The following table gives the defect formation energy, maximum shift of a host atom and maximum gap near the Fermi level for 7 point defects in crystals that contain zinc. Every entry is the result of a PBEsol calculation performed with the unnamed plane-wave code.

| crystal | crystal structure | defect | defect formation energy (eV) | max. shift of a host atom (Å) | max. gap near the Fermi level (eV) |
|---|---|---|---|---|---|
| Zn2BiSbO6 | R-3 | Zn vacancy, cell of 39 atoms | 4.4 | 0.316 | 2.134 |
| ZnCd3S4 | P-42m | S vacancy, −0.5% biaxial strain in the (001) plane, cell of 31 atoms | 2.5 | 0.569 | 1.876 |
| Zn3CdAs8 | C222 | Zn vacancy (site 2 of 2), cell of 23 atoms | 1.9 | 0.081 | 0.379 |
| ZnAl3GaCdO8 | R3m | Al vacancy, cell of 27 atoms | 11.6 | 0.245 | 2.400 |
| MgZn5Te3Se3 | P3m1 | Mg-on-Te antisite (next to 3 Mg and 1 Zn), cell of 36 atoms | 3.6 | 0.345 | 0.533 |
| MgZnO2 | Cmmm | Mg interstitial, cell of 33 atoms | 0.7 | 1.241 | 1.101 |
| Zn3TeO6 | R3 | Te vacancy, cell of 39 atoms | 11.4 | 0.439 | 1.270 |

- The maximum gap near the Fermi level ranges from 0.379 eV for the Zn vacancy in Zn3CdAs8 to 2.400 eV for the Al vacancy in ZnAl3GaCdO8.
- On the whole, crystals with a larger maximum gap near the Fermi level also have a higher defect formation energy, although the rule is not without exceptions.
- A counterexample: the Zn vacancy in Zn2BiSbO6 (maximum gap near the Fermi level 2.134 eV, defect formation energy 4.4 eV) and the Te vacancy in Zn3TeO6 (maximum gap near the Fermi level 1.270 eV, defect formation energy 11.4 eV). The maximum gap near the Fermi level of the Zn vacancy in Zn2BiSbO6 is larger, yet its defect formation energy is lower.
- The mean maximum gap near the Fermi level is 1.726 eV for the 4 crystals that contain oxygen and 0.929 eV for all the others.

The defects are neutral, and their energies are for atoms exchanged with the pure elements.